Layer spacing, band gap and mean nearest-neighbour distance of sheets that contain antimony

I ran PBE+D3(BJ) calculations in the unnamed code on 9 sheets that contain antimony to get their layer spacing, band gap and mean nearest-neighbour distance. The table gives the results.

```
crystal                      form  layer spacing (Å)  band gap (eV)  mean nearest-neighbour distance (Å)
Sb2Se3                   3 layers               5.92            0.8                               2.6782
ScSbTeSe2                2 layers               9.62            0.0                               2.8015
BiSbSe3      parallel, Se over Se              10.46            0.5                               2.8591
NbSbS4                   3 layers               5.58            0.0                               2.4814
Bi5SbTe8Se               2 layers              10.10            0.5                               3.0570
Sb4Se3S3                 2 layers               9.55            0.3                               2.7238
BiSb3Te4Se2              2 layers               9.89            0.4                               2.9832
CdPtSb3                  2 layers               8.18            0.0                               2.8233
MgSbSe3                  3 layers               6.75            0.9                               2.5610
```

The layer spacing ranges from 5.58 Å for NbSbS4 to 10.46 Å for BiSbSe3. Crystals with a larger mean nearest-neighbour distance mostly have a larger layer spacing as well, though not without exceptions.

An exception I find is Sb2Se3, whose mean nearest-neighbour distance (2.6782 Å) is larger than that of MgSbSe3 (2.5610 Å) while its layer spacing (5.92 Å) is smaller than that of MgSbSe3 (6.75 Å). I get a mean layer spacing of 10.15 Å for the 3 crystals that contain bismuth and 7.60 Å for the remaining ones.